Results for crystals of four elements: band gaps

Here we have 13 crystals of four elements. Their band gaps were computed with PBEsol+U, using SIESTA. For the structures, we relied on a prior relaxation with r2SCAN. The mean atomic mass column is not a result of the calculations but follows from the formula.

```json
[
  {"crystal": "CuAgSb2S4", "structure": "Pmn2_1", "band gap (eV)": 0.95, "mean atomic mass (u)": 67.9},
  {"crystal": "BaZr2PbO6", "structure": "P4mm", "band gap (eV)": 3.06, "mean atomic mass (u)": 62.3},
  {"crystal": "Ba3Zr2HfO9", "structure": "Cmmm", "band gap (eV)": 3.14, "mean atomic mass (u)": 61.1},
  {"crystal": "Ba3HfTi2O9", "structure": "Amm2", "band gap (eV)": 2.44, "mean atomic mass (u)": 55.3},
  {"crystal": "Ba3ZrTi2O9", "structure": "P4/mmm", "band gap (eV)": 2.10, "mean atomic mass (u)": 49.5},
  {"crystal": "Ba3ZrTi2O9", "structure": "Amm2", "band gap (eV)": 2.36, "mean atomic mass (u)": 49.5},
  {"crystal": "ZrTiSn2O6", "structure": "P4mm", "band gap (eV)": 1.38, "mean atomic mass (u)": 47.3},
  {"crystal": "V2GaBiO8", "structure": "P-1", "band gap (eV)": 2.11, "mean atomic mass (u)": 42.4},
  {"crystal": "TaNbAs2O10", "structure": "Pm", "band gap (eV)": 0.47, "mean atomic mass (u)": 41.7},
  {"crystal": "Mg4HfTiS8", "structure": "P222_1", "band gap (eV)": 1.23, "mean atomic mass (u)": 41.4},
  {"crystal": "ZrHfTi2O8", "structure": "P2", "band gap (eV)": 3.35, "mean atomic mass (u)": 41.1},
  {"crystal": "NaYCo4O8", "structure": "F-43m", "band gap (eV)": 1.89, "mean atomic mass (u)": 34.0},
  {"crystal": "LaFe3B4O12", "structure": "R32", "band gap (eV)": 2.03, "mean atomic mass (u)": 27.1}
]
```

Looking at the band gap, ZrHfTi2O8 sits at the top with 3.35 eV, while TaNbAs2O10 is at the bottom with 0.47 eV. In this table, the band gap and the mean atomic mass show no clear relation to each other.